## Substitution energy, change in volume per atom and maximum gap near the Fermi level of point defects in crystals that contain gallium

Below are 15 point defects in crystals that contain gallium. For each, the table gives substitution energy, change in volume per atom and maximum gap near the Fermi level, calculated with r2SCAN in the unnamed code.

```
crystal     crystal structure                      defect  substitution energy (eV)  change in volume (%)  max. gap near the Fermi level (eV)
Ga4GeSb2Se              I-42m  Bi-doped, cell of 40 atoms                      0.55                   0.5                                0.24
GaCuSe2                 I-42d  Te-doped, cell of 32 atoms                      3.34                   2.4                                0.28
Ga2Te3                 I4_1md  Si-doped, cell of 30 atoms                      1.77                  -0.4                                0.78
Al3Ga4Sb7                  Cm  As-doped, cell of 42 atoms                     -0.56                  -1.2                                1.00
Zn3Ga2Se6                  R3  Sb-doped, cell of 33 atoms                      2.48                   1.4                                1.12
AlGaIn2O6               P-6m2  Pb-doped, cell of 30 atoms                      3.00                   2.1                                1.16
InGaZnO4                  R3m  Ir-doped, cell of 49 atoms                      3.17                  -0.8                                1.30
Ga2Te5                   I4/m  Al-doped, cell of 56 atoms                     -0.35                   0.1                                1.31
Ga2Se3                     Cc  Cd-doped, cell of 50 atoms                      0.96                   0.6                                1.46
MnGa2Se4                  I-4  Ag-doped, cell of 35 atoms                      2.19                   0.1                                1.68
GaN                  wurtzite   V-doped, cell of 48 atoms                      0.01                   0.3                                1.72
AlGa2P3                  Imm2  Se-doped, cell of 30 atoms                      0.89                   0.7                                1.90
Ca2Ga2O5                 Ima2   S-doped, cell of 36 atoms                      4.11                   4.6                                2.48
GaBO3                    R-3c  Cd-doped, cell of 40 atoms                      8.60                   4.7                                3.41
Sc2GaInO6                  R3  Cd-doped, cell of 40 atoms                      4.09                   2.5                                3.43
```

Change in volume per atom and substitution energy tend to move together. Where the change in volume per atom is larger, the substitution energy is mostly higher. One exception is Se-doped AlGa2P3 compared with Ir-doped InGaZnO4. The change in volume per atom of Se-doped AlGa2P3 is larger (0.7 % against -0.8 %). Its substitution energy, 0.89 eV, is still lower than the 3.17 eV of Ir-doped InGaZnO4. At the top of the range is Cd-doped GaBO3, with the largest change in volume per atom: 4.7 %. At the bottom is As-doped Al3Ga4Sb7, with -1.2 %. Two points about the defects. They are neutral, and their energies assume atoms are exchanged with the pure elements.